### Computed maximum zone-centre phonon frequency without LO shift and longitudinal speed of sound: crystals of space group Fmmm

For 14 crystals of space group Fmmm, the maximum zone-centre phonon frequency without LO shift and longitudinal speed of sound were calculated with EAM. The calculations were run in LAMMPS 22 Jul 2025, and the results are collected in the table.

| crystal | max. phonon at Γ, no LO shift (cm⁻¹) | longitudinal speed of sound (km/s) |
|---|---|---|
| Fe5Co2 | 311.70 | 5.8 |
| Ti2W5 | 273.61 | 5.0 |
| TiW6 | 272.28 | 5.0 |
| WMo6 | 281.97 | 6.2 |
| Ta2WMo2 | 245.37 | 5.1 |
| Ta2Mo | 207.58 | 4.7 |
| Ag2Mo5 | 275.98 | 5.4 |
| TaW6 | 231.39 | 5.0 |
| TiMo6 | 286.86 | 6.3 |
| W6Mo | 254.34 | 5.3 |
| Ta3Mo2 | 248.04 | 4.8 |
| Ta6W | 185.39 | 4.2 |
| Fe4Ni | 400.29 | 5.6 |
| W4Mo3 | 261.93 | 5.6 |

- In general, the longitudinal speed of sound is higher where the maximum zone-centre phonon frequency without LO shift is higher.
- This does not hold for every pair. Ti2W5 has a higher maximum zone-centre phonon frequency without LO shift than W6Mo (273.61 cm⁻¹ against 254.34 cm⁻¹), but a lower longitudinal speed of sound (5.0 km/s against 5.3 km/s).
- The highest maximum zone-centre phonon frequency without LO shift in the table is found for Fe4Ni (400.29 cm⁻¹), the lowest for Ta6W (185.39 cm⁻¹).
- The 5 crystals that contain tantalum have a mean maximum zone-centre phonon frequency without LO shift of 223.55 cm⁻¹, the others one of 291.00 cm⁻¹.